## Elastic constant C13, Debye temperature and bulk modulus of crystals of space group P3m1 that contain ruthenium

For each of 13 crystals of space group P3m1 that contain ruthenium, the table gives the elastic constant C13, Debye temperature and bulk modulus as calculated with MACE-MPA-0 in MACE 0.3.16.

```
crystal       C13 (GPa)  elastic Debye temperature (K)  bulk modulus (GPa)
HfTiRuN3             85                         373.97              157.11
Al3NiCuRu            92                         426.68              164.09
Co3Ni2Ru            106                         474.94              205.08
CoCuRu              108                         434.34              194.66
Co5Ru3              111                         487.68              216.11
HfRuN               112                         279.06              142.83
CoNiRu2             122                         488.10              228.99
Co5Ru2Si2Ge2        127                         360.15              185.74
NiCuRu2             128                         440.48              209.58
Ni2Ru5Si2Ge2        145                         271.91              221.00
NiRhRu2             150                         486.22              264.65
NiIrRu2             167                         453.41              288.99
CoIrRu2             171                         483.71              310.03
```

The bulk modulus and the elastic constant C13 broadly move together: crystals with a higher bulk modulus generally have a higher elastic constant C13. For Co3Ni2Ru and HfRuN the order is different: Co3Ni2Ru has the higher bulk modulus (205.08 GPa versus 142.83 GPa), while its elastic constant C13 (106 GPa) is lower than that of HfRuN (112 GPa). Co5Ru3 and Co5Ru2Si2Ge2 also run against the tendency. The bulk modulus of Co5Ru3 is higher (216.11 GPa versus 185.74 GPa), but its elastic constant C13 is lower than that of Co5Ru2Si2Ge2 (111 GPa versus 127 GPa). CoIrRu2 has the highest bulk modulus (310.03 GPa), while HfRuN has the lowest bulk modulus (142.83 GPa).